## Calculated minimum optical phonon frequency, mean nearest-neighbour distance and formation energy for crystals that contain gold

For 15 crystals that contain gold, the table gives the minimum optical phonon frequency, mean nearest-neighbour distance and formation energy as calculated in SevenNet 0.13.0 at the SevenNet-0 level.

<table>
<tr><th>crystal</th><th>structure</th><th>min. optical phonon at Γ (cm⁻¹)</th><th>mean nearest-neighbour distance (Å)</th><th>formation energy (eV/atom)</th></tr>
<tr><td>Zr2AuSbO6</td><td>P4/mmm</td><td>-261</td><td>2.218</td><td>-1.910</td></tr>
<tr><td>Sr2Au3Sb3O8</td><td>R32</td><td>-206</td><td>2.216</td><td>-1.070</td></tr>
<tr><td>La2AuSi3Ge3</td><td>Amm2</td><td>-125</td><td>2.612</td><td>-0.430</td></tr>
<tr><td>YAuAs2</td><td>P4/nmm</td><td>-79</td><td>2.859</td><td>-0.742</td></tr>
<tr><td>CdNiAu3Se4</td><td>P-43m</td><td>-73</td><td>2.565</td><td>-0.046</td></tr>
<tr><td>Ni3Ag3Au2Sn4</td><td>P2/m</td><td>-50</td><td>2.686</td><td>-0.071</td></tr>
<tr><td>AlAuAsBr</td><td>R3m</td><td>-43</td><td>2.431</td><td>-0.352</td></tr>
<tr><td>GaAuO3</td><td>C2/c</td><td>-35</td><td>2.007</td><td>-0.837</td></tr>
<tr><td>MgAu2</td><td>cubic Laves</td><td>-32</td><td>2.914</td><td>-0.343</td></tr>
<tr><td>In4Au</td><td>Ccce</td><td>15</td><td>2.871</td><td>-0.129</td></tr>
<tr><td>Ag2Au2SeS</td><td>Amm2</td><td>26</td><td>2.482</td><td>0.018</td></tr>
<tr><td>Cs2CuAuO2</td><td>C2/m</td><td>36</td><td>2.269</td><td>-0.945</td></tr>
<tr><td>Li2Au3Sn</td><td>C2/m</td><td>41</td><td>2.786</td><td>-0.425</td></tr>
<tr><td>Mg2Au3</td><td>P-3m1</td><td>44</td><td>2.775</td><td>-0.461</td></tr>
<tr><td>Na2CuAuO4</td><td>Amm2</td><td>89</td><td>2.010</td><td>-0.881</td></tr>
</table>

The minimum optical phonon frequency ranges from -261 cm⁻¹ for Zr2AuSbO6 to 89 cm⁻¹ for Na2CuAuO4. No clear trend links the minimum optical phonon frequency to the formation energy across these crystals.

In this table, imaginary frequencies carry a negative sign. Any such value indicates that the structure is not stable in its present form. Keep in mind that such calculations do not show whether a crystal can be made. Some of the crystals listed exist only on paper.